### Crystals of space group Amm2: maximum atomic spin moment and volume per atom

This screening covers 10 crystals of space group Amm2. For each crystal, the maximum atomic spin moment and volume per atom were computed at the PBEsol level using VASP.

```
crystal	max. spin moment of an atom (μB)	volume per atom (Å³)
TiTaN2	0.159	10.13
MnFeCoNi9	3.226	10.63
Co4NiRu3	1.423	11.53
Fe4NiCu2Pt	2.603	11.77
Fe2NiCu4Pt	2.807	11.88
Fe3Ni5Pt4	2.993	12.38
TaCo4Ir2W	0.206	12.56
Co2Ni2Pd3Pt	1.908	12.70
Co3Cu3Bi2	1.440	14.73
BaSrFe4P3Br3	2.327	21.26
```

The volume per atom of BaSrFe4P3Br3 is the largest in this set, at 21.26 Å³. At the other end, TiTaN2 has a volume per atom of 10.13 Å³. No clear trend links the volume per atom to the maximum atomic spin moment here. The volume per atom of TaCo4Ir2W (12.56 Å³) is close to that of Co2Ni2Pd3Pt (12.70 Å³). The maximum atomic spin moment, however, is 0.206 μB for TaCo4Ir2W and 1.908 μB for Co2Ni2Pd3Pt. The calculations do not establish that each crystal can be made. Some of the crystals exist only on paper.